**Maximum atomic spin moment, maximum gap near the Fermi level and outward shift of the neighbours for a set of fluorine vacancies**

Using r2SCAN as implemented in VASP 6.6.1, the maximum atomic spin moment, maximum gap near the Fermi level and outward shift of the neighbours of 14 fluorine vacancies were calculated. The results are shown below.

```
crystal,crystal structure,defect,max. spin moment of an atom (μB),max. gap near the Fermi level (eV),mean outward shift of neighbours (Å)
BaLiF3,cubic perovskite,"F vacancy, cell of 39 atoms",0.03,5.68,0.07
LiF,rock salt,"F vacancy, cell of 31 atoms",0.01,6.26,0.03
BaSr3F8,Pm-3m,"F vacancy, cell of 23 atoms",0.03,5.48,0.01
NaAuF4,I4/mcm,"F vacancy, cell of 23 atoms",0.55,1.81,0.01
KMgF3,cubic perovskite,"F vacancy, cell of 39 atoms",0.04,5.61,0.00
K2NaAlF6,Fm-3m,"F vacancy, cell of 39 atoms",0.09,5.52,-0.01
ScF3,ReO3 type,"F vacancy, cell of 31 atoms",0.21,5.49,-0.04
Cs2SiF6,Fm-3m,"F vacancy, cell of 35 atoms",0.21,5.00,-0.04
AgAuF4,I4/mcm,"F vacancy, cell of 23 atoms",0.48,0.72,-0.06
PbF2,Pnma,"F vacancy (3-fold site), cell of 23 atoms",0.18,2.83,-0.08
K3SiF7,P4/mbm,"F vacancy (3-fold site), cell of 43 atoms",0.22,3.65,-0.11
CaCrF4,I4/mcm,"F vacancy, cell of 23 atoms",4.17,1.32,-0.13
RbCdF3,cubic perovskite,"F vacancy, cell of 39 atoms",0.10,2.74,-0.15
InBF4,Pnma,"F vacancy (site 2 of 3), cell of 23 atoms",0.21,1.98,-0.39
```

Of all entries, the F vacancy in InBF4 has the smallest outward shift of the neighbours at -0.39 Å, and the F vacancy in BaLiF3 the largest at 0.07 Å. In general, the maximum gap near the Fermi level tends to be larger where the outward shift of the neighbours is larger, though not in every case. For the F vacancy in NaAuF4 (outward shift of the neighbours 0.01 Å, maximum gap near the Fermi level 1.81 eV) and the F vacancy in ScF3 (outward shift of the neighbours -0.04 Å, maximum gap near the Fermi level 5.49 eV), the tendency fails: the larger outward shift of the neighbours belongs to the F vacancy in NaAuF4, yet its maximum gap near the Fermi level is smaller. Likewise, the F vacancy in AgAuF4 has a larger outward shift of the neighbours than the F vacancy in RbCdF3 (-0.06 Å and -0.15 Å), and yet the maximum gap near the Fermi level of the F vacancy in AgAuF4, 0.72 eV, is smaller than that of the F vacancy in RbCdF3, 2.74 eV.